**Density and Debye temperature in a set of crystals that contain nickel**

The density and Debye temperature tabulated here were calculated for 13 crystals that contain nickel. The calculations used PET-OMat-S and were run in UPET.

| crystal | structure | density (g/cm³) | elastic Debye temperature (K) |
|---|---|---|---|
| VCoNiSi3 | R3m | 5.29 | 508.1 |
| NbAl2Ni | I-4m2 | 5.76 | 385.5 |
| Al2CoNi | P2_1 | 5.84 | 502.6 |
| AlNi | CsCl type | 5.92 | 511.4 |
| Ni3PdSi4 | P2_1/m | 6.37 | 426.7 |
| Ni3SeS | R3 | 6.71 | 362.9 |
| NiPdSn2 | P-3m1 | 8.76 | 251.4 |
| Co4Ni5Cu3 | Pmm2 | 9.01 | 435.6 |
| Ni3Ag4Rh | R3m | 10.06 | 296.0 |
| Ni3Cu3Ir2 | P2/c | 12.60 | 385.3 |
| Hf2NiRu | Immm | 12.92 | 266.4 |
| CoNiPt2 | P3m1 | 15.51 | 296.8 |
| Co2NiPt5 | I4/mmm | 17.00 | 317.5 |

At 511.4 K, the Debye temperature of AlNi exceeds that of every other entry, and at 251.4 K, the Debye temperature of NiPdSn2 is below all the rest. On balance, a higher density goes with a lower Debye temperature in this set. One departure from the trend involves Co2NiPt5 and NiPdSn2. The density is 17.00 g/cm³ for Co2NiPt5 and 8.76 g/cm³ for NiPdSn2, whereas the Debye temperature is 317.5 K and 251.4 K respectively, so the Debye temperature of Co2NiPt5 is higher despite its higher density.